Calculated elastic constant C12, Fermi velocity and lattice parameter a of crystals with the rock-salt structure

For 18 crystals with the rock-salt structure, the elastic constant C12, Fermi velocity and lattice parameter a were determined by calculation. The method was PBE and the code was CP2K 2026.2.

<table>
<tr><th>crystal</th><th>C12 (GPa)</th><th>mean Fermi velocity (×10⁵ m/s)</th><th>a (Å)</th></tr>
<tr><td>WC</td><td>177.0</td><td>7.41</td><td>4.3669</td></tr>
<tr><td>InC</td><td>82.3</td><td>7.67</td><td>4.8494</td></tr>
<tr><td>ScC</td><td>81.2</td><td>5.69</td><td>4.6782</td></tr>
<tr><td>PtSe</td><td>65.7</td><td>10.68</td><td>5.3060</td></tr>
<tr><td>ZnSe</td><td>48.2</td><td>4.65</td><td>5.3834</td></tr>
<tr><td>ZrS</td><td>44.7</td><td>8.22</td><td>5.2355</td></tr>
<tr><td>NbGe</td><td>44.6</td><td>4.75</td><td>5.2764</td></tr>
<tr><td>TiSi</td><td>43.6</td><td>3.46</td><td>5.0875</td></tr>
<tr><td>AlAs</td><td>41.8</td><td>7.47</td><td>5.3117</td></tr>
<tr><td>TiGe</td><td>40.9</td><td>3.50</td><td>5.2031</td></tr>
<tr><td>HfGe</td><td>37.2</td><td>4.83</td><td>5.4410</td></tr>
<tr><td>ZrGe</td><td>35.1</td><td>4.62</td><td>5.4921</td></tr>
<tr><td>MnS</td><td>33.6</td><td>4.78</td><td>5.1532</td></tr>
<tr><td>HfAs</td><td>31.6</td><td>8.29</td><td>5.4217</td></tr>
<tr><td>BiSe</td><td>26.8</td><td>9.59</td><td>6.1858</td></tr>
<tr><td>ScSe</td><td>25.7</td><td>6.35</td><td>5.4787</td></tr>
<tr><td>YTe</td><td>16.1</td><td>8.10</td><td>6.1733</td></tr>
<tr><td>SnSb</td><td>15.7</td><td>13.04</td><td>6.2256</td></tr>
</table>

In broad terms, the lattice parameter a tends to be smaller where the elastic constant C12 is higher. Comparing ZnSe with MnS illustrates a departure from the trend. With an elastic constant C12 of 48.2 GPa against 33.6 GPa, ZnSe might be expected to follow the pattern, yet its lattice parameter a of 5.3834 Å is larger than the 5.1532 Å found for MnS. Of the crystals considered, WC has the highest elastic constant C12, at 177.0 GPa, whereas SnSb has the lowest, at 15.7 GPa. No steady trend in the elastic constant C12 is found for TiGe 40.9 GPa, ZrGe 35.1 GPa, HfGe 37.2 GPa, whose members differ by one element from the same group.